Calculated elastic constant C11 and bulk modulus of crystals that contain oxygen

Collected here are the elastic constant C11 and bulk modulus of 8 crystals that contain oxygen. None of the values is taken from experiment, since each was obtained in a PBE calculation with the unnamed code.

| crystal | structure | C11 (GPa) | bulk modulus (GPa) |
|---|---|---|---|
| CdO | rock salt | 180.4 | 127 |
| MgZn2Cd3O6 | P3m1 | 133.8 | 102 |
| Lu2Si3N4O3 | P-42_1m | 294.4 | 157 |
| LaAlO3 | cubic perovskite | 326.8 | 192 |
| GaInO3 | P6_3/mmc | 258.4 | 169 |
| HfO2 | rutile | 260.9 | 207 |
| VBO3 | R-3c | 374.2 | 188 |
| Rh2O3 | R-3c | 346.4 | 224 |

The calculated bulk modulus reaches its largest value for Rh2O3, namely 224 GPa, and its smallest for MgZn2Cd3O6, namely 102 GPa. As a rule, though not without exceptions, the crystals with a higher bulk modulus are also those with a higher elastic constant C11. Not all crystals follow the trend, as HfO2 and VBO3 show. The bulk modulus is higher for HfO2 (207 GPa versus 188 GPa), but the elastic constant C11 of HfO2, 260.9 GPa, is lower than that of VBO3, 374.2 GPa.